Table of band gap and lattice parameter a for crystals of space group P-1 that contain selenium

For 9 crystals of space group P-1 that contain selenium, band gap and lattice parameter a were computed with PBE+D3(BJ), using GPAW 26.7.0, and are collected below.

```
crystal	band gap (eV)	a (Å)
Pt2Se3S	0.000	6.061
Sb8Te10SeS	0.000	8.384
ZrHf3Se8	0.178	7.460
Zr3Se2S4	0.391	6.341
Sn3Se4S2	0.576	6.540
NbSe2Br2	0.831	6.617
Sn3Se2S4	0.872	6.440
ReSeS	1.080	6.455
NbSeSBr2	1.225	6.566
```

Looking down the lattice parameter a column, the values run from 6.061 Å for Pt2Se3S to 8.384 Å for Sb8Te10SeS. Knowing the lattice parameter a of a crystal here says little about its band gap.

Band gaps from PBE+D3(BJ) typically fall short of measured values.